Here are 11 crystals that contain calcium, each with its mean nearest-neighbour distance and density. None of these numbers is measured. They come from PBEsol calculations that I ran in the unnamed plane-wave code.

```
crystal            mean nearest-neighbour distance (Å)  density (g/cm³)
Ca2MgN2 (Cc)                                      2.19            2.776
CaLi2SiO4 (I-42m)                                 1.81            2.983
Ca4ClF7 (Pm)                                      2.28            2.993
Ca3CdF8 (Pm-3m)                                   2.34            4.026
Sr2CaF6 (Immm)                                    2.40            4.046
CaZn2P2 (P-3m1)                                   2.50            4.181
CaCdF4 (P4/mmm)                                   2.34            4.806
Ca2In2O5 (I4/mmm)                                 2.20            4.854
BaCaZr2O6 (Pm)                                    2.14            5.274
CaCuSb (P6_3/mmc)                                 2.78            5.535
SrCaRh3O8 (R3m)                                   2.04            5.535
```

The largest mean nearest-neighbour distance in the table belongs to CaCuSb, at 2.78 Å, and the smallest to CaLi2SiO4, at 1.81 Å. The mean nearest-neighbour distance tells me little about the density here. The two do not seem to be related in any clear way. Ca2MgN2 and Ca2In2O5 have almost the same mean nearest-neighbour distance, 2.19 Å and 2.20 Å, but clearly different densities: 2.776 g/cm³ and 4.854 g/cm³.